Each row is one of 9 crystals that contain cadmium. The columns give the density and formation energy. These are calculated values (r2SCAN, VASP 6.6.1).

| crystal | structure | density (g/cm³) | formation energy (eV/atom) |
|---|---|---|---|
| CaCdC2O6 | P2_1/c | 3.71 | -1.971 |
| CaCdC2O6 | R-3 | 3.79 | -1.991 |
| MgZn2CdO4 | P3m1 | 5.33 | -1.819 |
| Cd2TeSe | C222 | 5.61 | -0.649 |
| CdPbP2 | P-4m2 | 5.85 | 0.028 |
| MgCd5O6 | P31m | 6.06 | -1.470 |
| CdPbAsP | P-4 | 6.20 | -0.024 |
| InCdGe | half-Heusler | 6.62 | 0.148 |
| Cd2Hg3Te4Se | Imm2 | 6.87 | -0.343 |

Cd2Hg3Te4Se has the highest density in the table, with 6.87 g/cm³. CaCdC2O6 (P2_1/c) has the lowest density, with 3.71 g/cm³. Crystals with a higher density tend to have a higher formation energy as well. Take Cd2Hg3Te4Se and CdPbP2. The density of Cd2Hg3Te4Se is higher (6.87 g/cm³ vs. 5.85 g/cm³), but its formation energy is lower (-0.343 eV/atom vs. 0.028 eV/atom). This goes against the trend. 4 crystals in the table contain oxygen. Their mean density is 4.72 g/cm³. For the others, the mean is 6.23 g/cm³.